Using SIESTA 5.4.2 at the PW91 level, we obtain the density of states near the Fermi level and work function for 11 films that contain copper. The table below summarizes them. The crystal structures used here come from an earlier relaxation with PBEsol.

```
crystal         crystal structure    film  DOS within 0.2 eV of the Fermi level (states/eV per atom)  work function (eV)
Ta3Cu(111)             Cu3Au type   9.3 Å                                                       1.22                4.34
NiCu(10-10)                  R-3m   4.3 Å                                                       1.10                4.73
Ni2Cu3(001)                  C2/m  10.6 Å                                                       0.91                4.48
YCu(110)                CsCl type   9.7 Å                                                       0.83                2.66
CoCuAg2(010)                 C2/m   8.0 Å                                                       0.79                4.05
NiCu2Sn(100)                 Pmmn   6.4 Å                                                       0.54                4.45
Al5Ni2Cu3(010)                 Cm   4.0 Å                                                       0.49                4.41
CuAu3Sn4(100)                C2/m   5.4 Å                                                       0.46                4.12
Cu3Au2(001)                  C2/m  11.1 Å                                                       0.29                4.54
ScCuSi(10-10)               P-62m  11.0 Å                                                       0.29                2.84
Al3Cu4(100)                  C2/m  12.7 Å                                                       0.27                4.23
```

The data reveal no systematic link between the density of states near the Fermi level and the work function. The density of states near the Fermi level spans a range from 0.27 states/eV per atom for Al3Cu4(100) to 1.22 states/eV per atom for Ta3Cu(111).